## A table of mean nearest-neighbour distances for crystals that contain oxygen

We calculated the mean nearest-neighbour distances for 11 crystals that contain oxygen and collected the results in the table below. The method was Vashishta, and the program was LAMMPS. Unlike the other columns, the mean atomic mass needed no calculation. We worked it out from the formula.

| crystal | structure | mean atomic mass (u) | mean nearest-neighbour distance (Å) |
|---|---|---|---|
| SiO2 | C2/c | 20 | 1.605 |
| SiO2 | P3_121 | 20 | 1.596 |
| SiO2 | P4_12_12 | 20 | 1.593 |
| SiO2 | P3_221 | 20 | 1.595 |
| SiO2 | P6_422 | 20 | 1.595 |
| SiO2 | P6_3/mmc | 20 | 1.609 |
| SiO2 | I-4m2 | 20 | 1.592 |
| SiO2 | P6_222 | 20 | 1.595 |
| SiO2 | P2_1 | 20 | 1.595 |
| SiO2 | P4_32_12 | 20 | 1.593 |
| SiO2 | P6_522 | 20 | 1.601 |

Sorting the crystals by mean nearest-neighbour distance did not put the mean atomic mass in any clear order. The mean nearest-neighbour distance was largest for SiO2 (P6_3/mmc) at 1.609 Å and smallest for SiO2 (I-4m2) at 1.592 Å.